Fermi velocity and density of states near the Fermi level computed for crystals of space group R3m that contain nitrogen

We calculated the Fermi velocity and density of states near the Fermi level of 9 crystals of space group R3m that contain nitrogen with PBE, using CP2K. The results are listed below. These calculations start from structures relaxed with PBEsol. The mean atomic mass is not a calculated result. It follows directly from the formula.

| crystal | mean atomic mass (u) | mean Fermi velocity (×10⁵ m/s) | DOS within 0.2 eV of the Fermi level (states/eV per atom) |
|---|---|---|---|
| ZrHfCN | 73.93 | 8.7 | 0.23 |
| TiMoN2 | 42.96 | 2.4 | 0.55 |
| VWCN | 65.20 | 4.6 | 0.44 |
| ZrNbCN | 52.54 | 6.8 | 0.33 |
| NaTiBrN | 41.19 | 1.8 | 0.33 |
| HfTiN2 | 63.59 | 4.8 | 0.38 |
| TiNbCN | 41.70 | 6.4 | 0.34 |
| TaNbCN | 74.97 | 7.9 | 0.29 |
| HfNbCN | 74.35 | 6.8 | 0.33 |

- ZrHfCN has the highest Fermi velocity in the table, 8.7 ×10⁵ m/s, and NaTiBrN has the lowest Fermi velocity, 1.8 ×10⁵ m/s.
- Crystals with a higher Fermi velocity mostly have a lower density of states near the Fermi level.
- The tendency does not hold for HfTiN2 and NaTiBrN. Although HfTiN2 has a higher Fermi velocity (4.8 ×10⁵ m/s against 1.8 ×10⁵ m/s), its density of states near the Fermi level of 0.38 states/eV per atom is higher than the 0.33 states/eV per atom of NaTiBrN.
- The mean Fermi velocity is 6.9 ×10⁵ m/s among the 6 crystals that contain carbon and 3.0 ×10⁵ m/s among the rest.